Calculated band gap and effective hole mass of crystals of space group R3m that contain sulfur

I calculated the band gap and effective hole mass of 14 crystals of space group R3m that contain sulfur with PBE, using CP2K 2026.2, and the values are collected below. Before these calculations, the structures were relaxed with PBEsol. I list the mean atomic mass for reference. It comes from the formula, not from the calculations.

| crystal | band gap (eV) | hole mass (mₑ) | mean atomic mass (u) |
|---|---|---|---|
| Mg5SeS4 | 2.6 | 0.67 | 33 |
| YAgSO | 1.0 | 0.53 | 61 |
| Mg2Zn3S5 | 2.3 | 0.52 | 41 |
| Mg4Cd3Se3S4 | 1.2 | 0.45 | 57 |
| Mg4Cd4Se3S5 | 1.1 | 0.45 | 59 |
| Mg4Zn4Se3S5 | 1.8 | 0.44 | 47 |
| Zn3CdHgS5 | 0.8 | 0.42 | 67 |
| Mg2Zn3SeS4 | 1.8 | 0.41 | 45 |
| Zn4Cd3Se3S4 | 0.8 | 0.40 | 69 |
| Zn5SeS4 | 1.6 | 0.40 | 53 |
| Zn4CdSeS4 | 1.4 | 0.34 | 58 |
| Cd5SeS4 | 0.8 | 0.34 | 77 |
| Cd5Te4S | 0.3 | 0.14 | 110 |
| GePbTeS | 0.4 | 0.11 | 110 |

Crystals with a higher mean atomic mass mostly have a smaller effective hole mass. One exception is YAgSO: its mean atomic mass is higher than that of Mg2Zn3SeS4 (61 u against 45 u), yet its effective hole mass is larger (0.53 mₑ against 0.41 mₑ).